# Crystals that contain arsenic compared by minimum direct gaps

Below are 12 crystals that contain arsenic. Their minimum direct gaps were calculated using HSE06@PBE as implemented in GPAW. The crystal structures had been relaxed beforehand with PBE. The mean atomic mass column is derived from the formula and is not a result of the runs.

| crystal | minimum direct gap (eV) | mean atomic mass (u) |
|---|---|---|
| Si2As2O (Cmc2_1) | 2.04 | 44.4 |
| Ba4Zn2Bi2AsP (Cm) | 0.87 | 120.4 |
| Al3Ga2As3P2 (Imm2) | 2.00 | 50.7 |
| NaMgAs (P4/nmm) | 1.64 | 40.7 |
| LiGaAsCl (I2_12_12_1) | 1.90 | 46.8 |
| Ga3AsP2 (P3m1) | 1.75 | 57.7 |
| Ga4AsP3 (P-43m) | 1.92 | 55.8 |
| Ga4As3P (Amm2) | 1.20 | 66.8 |
| Sr6BiAsN2 (Fm-3m) | 1.31 | 83.8 |
| LiBeAs (P4/nmm) | 1.95 | 30.3 |
| SrAs2H4O8 (P-1) | 5.75 | 24.6 |
| GaAlAs2 (Pmn2_1) | 1.64 | 61.6 |

SrAs2H4O8 has the largest minimum direct gap in the table (5.75 eV), and Ba4Zn2Bi2AsP the smallest minimum direct gap (0.87 eV). In most cases a crystal with a higher mean atomic mass has a smaller minimum direct gap. The tendency does not hold for Ga4AsP3 against NaMgAs: the mean atomic mass is higher for Ga4AsP3 (55.8 u against 40.7 u), whereas its minimum direct gap is larger (1.92 eV against 1.64 eV).